**Crystals that contain nitrogen: formation energy and density**

This memo covers 7 crystals that contain nitrogen. For each, formation energy and density were calculated with PET-OMat-S+D3(BJ), using UPET.

| crystal | structure | formation energy (eV/atom) | density (g/cm³) |
|---|---|---|---|
| MgSiN2 | I-42d | −1.332 | 3.2 |
| Si5GeN8 | I-4 | −1.030 | 3.9 |
| Zr3Si3N8 | R3 | −1.266 | 4.8 |
| Si2Ge3SnN8 | Pm | −0.424 | 4.8 |
| Si2GeN4 | spinel | −0.895 | 5.0 |
| Ge3N4 | P31c | −0.203 | 5.2 |
| AlGa3In2N6 | Cm | −0.528 | 6.0 |

The trend is positive. Crystals whose density is higher usually show a higher formation energy. The trend fails for Si2GeN4 and Si2Ge3SnN8. Of the two, Si2GeN4 has the higher density, at 5.0 g/cm³ against 4.8 g/cm³. Yet its formation energy of −0.895 eV/atom is lower than the −0.424 eV/atom of Si2Ge3SnN8. Grouped by whether they contain germanium: mean formation energy is −0.638 eV/atom for the 4 that do and −1.042 eV/atom for those that do not. Ge3N4 has the highest formation energy in the table, at −0.203 eV/atom. MgSiN2 has the lowest, at −1.332 eV/atom.